## Values of maximum zone-centre phonon frequency without LO shift, degree of spin polarisation near the Fermi level and net spin moment per atom for crystals with the half-Heusler structure

Below are 9 crystals with the half-Heusler structure with their maximum zone-centre phonon frequency without LO shift, degree of spin polarisation near the Fermi level and net spin moment per atom. All values were calculated with PBE using CP2K 2026.2.

```
crystal,"max. phonon at Γ, no LO shift (cm⁻¹)",degree of spin polarisation (%),net moment per atom (μB)
MnPtP,217.6,90.55,1.3
VNiSi,326.0,87.40,0.3
MnNiSb,228.4,76.05,1.3
MnAuSn,148.8,27.05,1.4
MnGaPt,190.7,49.41,1.3
MnPdSb,180.5,39.45,1.4
MnAuSi,228.3,84.20,1.3
MnCuSb,181.5,13.27,1.5
MnPtAs,194.9,63.13,1.4
```

There is a general tendency here: the maximum zone-centre phonon frequency without LO shift is mostly higher where the degree of spin polarisation near the Fermi level is higher. MnPtP and MnNiSb go against the trend. With 90.55 % against 76.05 %, MnPtP has the higher degree of spin polarisation near the Fermi level, yet its maximum zone-centre phonon frequency without LO shift of 217.6 cm⁻¹ is lower than the 228.4 cm⁻¹ of MnNiSb. The maximum zone-centre phonon frequency without LO shift ranges from 148.8 cm⁻¹ for MnAuSn up to 326.0 cm⁻¹ for VNiSi.